Using PBEsol in Quantum ESPRESSO, we calculate the surface energy and band gap for each of 11 films with (110) faces that contain arsenic. The table shows the values.

| crystal | crystal structure | film | surface energy (J/m²) | band gap (eV) |
|---|---|---|---|---|
| LiAsSe2(110) | C2/m | 10.9 Å | 0.172 | 0.49 |
| Cd2As2O7(110) | C2/m | 16.4 Å | 0.458 | 1.80 |
| Mg2As2O7(110) | C2/m | 10.2 Å | 0.532 | 3.37 |
| CdSnAs2(110) | I-42d | 6.5 Å | 0.565 | 0.25 |
| InAs(110) | zinc blende | 6.5 Å | 0.582 | 0.35 |
| In2AsP(110) | I-42d | 6.3 Å | 0.654 | 0.43 |
| In3As2P(110) | C222_1 | 11.4 Å | 0.783 | 0.96 |
| Ga2AsN(110) | C2/m | 10.2 Å | 0.887 | 0.00 |
| BAs(110) | zinc blende | 10.1 Å | 1.683 | 0.32 |
| MoAs(110) | I4_1md | 8.2 Å | 1.793 | 0.00 |
| NbAs(110) | I4_1md | 6.1 Å | 2.134 | 0.00 |

LiAsSe2(110) gives the lowest surface energy we find in this table, 0.172 J/m², while NbAs(110) gives the highest surface energy, 2.134 J/m². Sorting the rows by band gap shows that the surface energy mostly drops along the way, so a larger band gap tends to mean a lower surface energy. The tendency does not hold for In3As2P(110) and CdSnAs2(110). Although In3As2P(110) has the larger band gap of the two, 0.96 eV against 0.25 eV, its surface energy of 0.783 J/m² is higher than the 0.565 J/m² of CdSnAs2(110). The tendency fails for Mg2As2O7(110) and LiAsSe2(110) too. Here Mg2As2O7(110) reaches the larger band gap (3.37 eV against 0.49 eV), and yet the surface energy of Mg2As2O7(110) is higher than that of LiAsSe2(110), at 0.532 J/m² compared with 0.172 J/m².